Runs in MACE with MACE-MPA-0 gave the formation energy, minimum optical phonon frequency and volume per atom of the 6 crystals of space group I4/mmm listed in the table.

```
crystal   formation energy (eV/atom)  min. optical phonon at Γ (cm⁻¹)  volume per atom (Å³)
CuAuSn                         −0.09                            25.54                  18.9
Ge4SnSe5                       −0.25                           −60.58                  23.7
AlAu2                          −0.31                            84.38                  16.9
NdAu2Sn2                       −0.48                           −43.58                  24.7
Y2Ga5In                        −0.51                           −40.49                  20.6
TaPt2                          −0.76                           114.41                  16.5
```

Crystals with a higher minimum optical phonon frequency mostly had a smaller volume per atom. NdAu2Sn2 and Ge4SnSe5 were one exception. Although NdAu2Sn2 had the higher minimum optical phonon frequency (−43.58 cm⁻¹, against −60.58 cm⁻¹ for Ge4SnSe5), its volume per atom of 24.7 Å³ was larger than the 23.7 Å³ of Ge4SnSe5. The mean volume per atom was 22.4 Å³ among the 3 crystals that contain tin and 18.0 Å³ among the rest.

Imaginary phonon frequencies were entered in the table as negative numbers. Any such entry showed that the structure was not stable in this form.